# Grüneisen parameter, longitudinal speed of sound and Debye temperature of crystals that contain scandium

Table of Grüneisen parameter, longitudinal speed of sound and Debye temperature, calculated with PET-OMAD-S in UPET 0.3.1, covering 11 crystals that contain scandium.

| crystal | structure | Grüneisen parameter at 300 K | longitudinal speed of sound (km/s) | elastic Debye temperature (K) |
|---|---|---|---|---|
| YScSi2O7 | C2 | 0.15 | 7.75 | 583.0 |
| Sc2Si2O7 | C2/m | 0.34 | 8.71 | 669.5 |
| ScB2C2 | P4/mbm | 1.14 | 10.11 | 940.5 |
| MgSc3B8 | P6/mmm | 1.24 | 10.61 | 1061.5 |
| Sc2ZnCd | Heusler | 1.46 | 4.54 | 299.3 |
| Sc4NiPd3Sb4 | P-43m | 1.65 | 4.85 | 318.9 |
| YSc3Ni4Bi4 | P-43m | 1.72 | 4.36 | 305.6 |
| ScNi2 | cubic Laves | 1.86 | 5.92 | 450.6 |
| ScAl2In | P4/mmm | 1.91 | 5.41 | 392.0 |
| ScIn2N3 | P-3m1 | 2.01 | 6.55 | 537.0 |
| ScInN2 | P4/mmm | 2.03 | 7.18 | 609.4 |

The longitudinal speed of sound broadly follows the Debye temperature: a higher Debye temperature usually comes with a higher longitudinal speed of sound. Against the trend, YSc3Ni4Bi4 has a longitudinal speed of sound of 4.36 km/s, lower than the 4.54 km/s of Sc2ZnCd, even though its Debye temperature of 305.6 K is higher than the 299.3 K of Sc2ZnCd. Split by whether they contain nickel: 3 crystals do, with a mean Debye temperature of 358.4 K, and the rest average 636.5 K. The highest Debye temperature in the table is that of MgSc3B8 (1061.5 K), the lowest that of Sc2ZnCd (299.3 K).